Calculated density and formation energy of crystals that contain lithium

The table below lists the density and formation energy of 10 crystals that contain lithium, all calculated with PET-OMat-S in UPET.

```
crystal     structure  density (g/cm³)  formation energy (eV/atom)
SrLiTiH6        F-43m             2.17                       -0.22
Li18Si3Ge5       P3m1             2.38                       -0.31
Li5AuCl6           R3             2.81                       -1.65
Cs2LiSbI6        Amm2             4.09                       -1.10
Li2AlAgN2      Pmn2_1             4.57                       -0.45
Li5In4          P-3m1             4.66                       -0.30
LiLu4GaS8       F-43m             5.32                       -1.73
LiInCdNi        F-43m             7.49                       -0.22
LiAl2HgPd4       R-3m             9.27                       -0.63
LiAu             R-3m            10.51                       -0.42
```

If we sort the crystals by formation energy, their density follows no clear pattern. The density is highest for LiAu, at 10.51 g/cm³, and lowest for SrLiTiH6, at 2.17 g/cm³.